### Change in volume per atom and distance to the site's neighbours calculated for point defects in crystals that contain antimony

The table below gives the change in volume per atom and distance to the site's neighbours of 11 point defects in crystals that contain antimony. All values were obtained from r2SCAN+rVV10 calculations carried out in the unnamed code.

```
crystal	crystal structure	defect	change in volume (%)	mean distance to neighbours (Å)
GeSb2Te4	R3m	Pt-doped, cell of 28 atoms	-3.009	2.756
FeSbO4	Cmmm	F-doped, cell of 24 atoms	1.641	2.160
Sb2Te3	R-3m	Sc-doped, cell of 35 atoms	-0.214	2.956
In3Sb2As	Imm2	Te-doped, cell of 30 atoms	2.490	2.928
Al2InSbAs2	P3m1	11.1% Se	-0.811	2.652
Cs3K2AgSb2	R-3m	Au-doped, cell of 32 atoms	-0.262	2.669
RhSb3	Im-3	8.33% Pb	1.045	2.840
NaCdSb	Pnma	Cu-doped, cell of 24 atoms	-2.972	2.722
GeSb4Te6S	P-3m1	Cd-doped, cell of 48 atoms	-1.162	3.038
SbTe	P-3m1	Sn-doped, cell of 48 atoms	-0.580	3.113
Bi3SbTe6	R3m	Hf-doped, cell of 40 atoms	-0.348	2.918
```

At 3.113 Å, the distance to the site's neighbours of Sn-doped SbTe is the largest in the set. The smallest value, 2.160 Å, belongs to F-doped FeSbO4. We find no evident correlation between the change in volume per atom and the distance to the site's neighbours across these crystals.